Crystals of space group C2: formation energy and volume per atom

The following formation energy and volume per atom values were obtained from VASP 6.6.1 calculations with PBE+U. The set comprised 11 crystals of space group C2.

| crystal | formation energy (eV/atom) | volume per atom (Å³) |
|---|---|---|
| CsCoSi3O8 | -2.773 | 16.1 |
| Sr2CoCu2O5 | -1.832 | 12.9 |
| Mn6O5F7 | -2.449 | 12.0 |
| Mn2Pb3O8 | -1.497 | 16.1 |
| V4O3F9 | -2.962 | 13.8 |
| YV2O6 | -2.899 | 11.7 |
| Li4CoTeO6 | -2.003 | 9.6 |
| BaMnCoF7 | -3.093 | 13.9 |
| Sr4Cr6WO16 | -2.387 | 17.9 |
| NdFe3B4O12 | -2.581 | 10.4 |
| Li2TiNi2O5 | -2.265 | 9.1 |

The volume per atom and the formation energy appeared unrelated for this set. The highest formation energy in the table belonged to Mn2Pb3O8, at -1.497 eV/atom, and the lowest to BaMnCoF7, at -3.093 eV/atom.